**The maximum atomic spin moment and gap between filled and empty levels of phosphorus-doped crystals as calculated**

I used CP2K 2026.2 with PBEsol to calculate the maximum atomic spin moment and gap between filled and empty levels of 6 phosphorus-doped crystals. The table collects the results.

```
crystal    crystal structure                     defect  max. spin moment of an atom (μB)  gap between filled and empty levels (eV)
BaSrTi2O6               I4mm  P-doped, cell of 40 atoms                               0.8                                      0.18
HfSiO4                 P-6m2  P-doped, cell of 36 atoms                               0.9                                      1.06
ZrSn3S8                 R-3m  P-doped, cell of 24 atoms                               0.4                                      0.00
MgVCrO4                 Imma  P-doped, cell of 28 atoms                               2.8                                      0.00
Na14Mn2O9                P-3  P-doped, cell of 25 atoms                               4.2                                      0.00
Cs2S3                 Cmc2_1  P-doped, cell of 30 atoms                               0.6                                      0.54
```

No crystal here has a maximum atomic spin moment above that of P-doped Na14Mn2O9 (4.2 μB) or below that of P-doped ZrSn3S8 (0.4 μB). I see no clear relation between the gap between filled and empty levels and the maximum atomic spin moment in this table.